Here are 14 point defects in crystals that contain iron, and for each one we've got the distance to the site's neighbours and change in volume per atom, computed with CHGNet 0.3.0 using the chgnet package.

| crystal | crystal structure | defect | mean distance to neighbours (Å) | change in volume (%) |
|---|---|---|---|---|
| Fe2N | P-31m | 16.7% Al | 1.936 | 1.308 |
| FeBO3 | R-3c | Mn-doped, cell of 40 atoms | 2.092 | 0.419 |
| BiFeO3 | R3c | Ni-doped, cell of 30 atoms | 2.102 | −0.468 |
| FePS | P2_1/c | 25% Si | 2.322 | 1.865 |
| Fe5Si3 | P6_3/mcm | Co-doped, cell of 32 atoms | 2.353 | 0.080 |
| Fe5SiB2 | I4/mcm | Al-doped, cell of 32 atoms | 2.382 | 2.232 |
| FeCo | CsCl type | Be-doped, cell of 32 atoms | 2.401 | −0.709 |
| TaFe2 | P6_3/mmc | 4.17% Ru | 2.485 | 0.758 |
| FeNi3 | Cu3Au type | Re-doped, cell of 32 atoms | 2.507 | 1.335 |
| Fe | I4/mmm | Cu-doped, cell of 32 atoms | 2.531 | 1.013 |
| FeSi | P2_13 | 12.5% Co | 2.544 | 0.241 |
| LaFe4Sb12 | Im-3 | 12.5% Co | 2.558 | −0.327 |
| FeNiPt | P3m1 | 25% Co, −1% biaxial strain in the (0001) plane | 2.607 | −0.056 |
| Fe2P | P-62m | 16.7% Ni | 2.692 | 0.433 |

As far as this table goes, change in volume per atom and distance to the site's neighbours look unrelated. Al-doped Fe5SiB2 has the largest change in volume per atom here, 2.232 %. At the other end is Be-doped FeCo, with −0.709 %.